**Crystals of three elements compared by band gap and effective electron mass**

Below are the band gap and effective electron mass of 12 crystals of three elements. Each value was computed with PBEsol+D3 in GPAW. The structures used here come from an earlier relaxation with PBE+D3(BJ).

\begin{tabular}{lrr}
\hline
crystal & band gap (eV) & electron mass (mₑ) \\
\hline
SbI3F8 (P-1) & 1.494 & 2.88 \\
As5P3O12 (P1) & 2.860 & 1.11 \\
AlBN2 (P-3m1) & 2.104 & 0.84 \\
Al2SeS (P-6m2) & 1.171 & 0.78 \\
ZnI2O6 (P3) & 2.834 & 0.78 \\
Al8Se5S3 (P3m1) & 1.112 & 0.64 \\
LiAuI4 (P2\_1/c) & 0.401 & 0.64 \\
As4P3Cl3 (Pc) & 0.677 & 0.52 \\
ZnSnO2 (P4mm) & 1.377 & 0.33 \\
As4P3Br3 (Cm) & 0.364 & 0.27 \\
GaIn2Se3 (C2/m) & 0.736 & 0.18 \\
InBiSe3 (P2\_1/m) & 0.314 & 0.17 \\
\hline
\end{tabular}

- No crystal in the table exceeds the band gap of As5P3O12, which is 2.860 eV, and none falls below that of InBiSe3, which is 0.314 eV.
- There is a general tendency for the band gap to be larger where the effective electron mass is larger.
- LiAuI4 and ZnSnO2 run against this tendency. Although the effective electron mass of LiAuI4 is larger, 0.64 mₑ as against 0.33 mₑ, its band gap (0.401 eV) is smaller than that of ZnSnO2 (1.377 eV).
- Likewise, SbI3F8 has a larger effective electron mass than ZnI2O6 (2.88 mₑ versus 0.78 mₑ), while the band gap of SbI3F8 is smaller (1.494 eV versus 2.834 eV).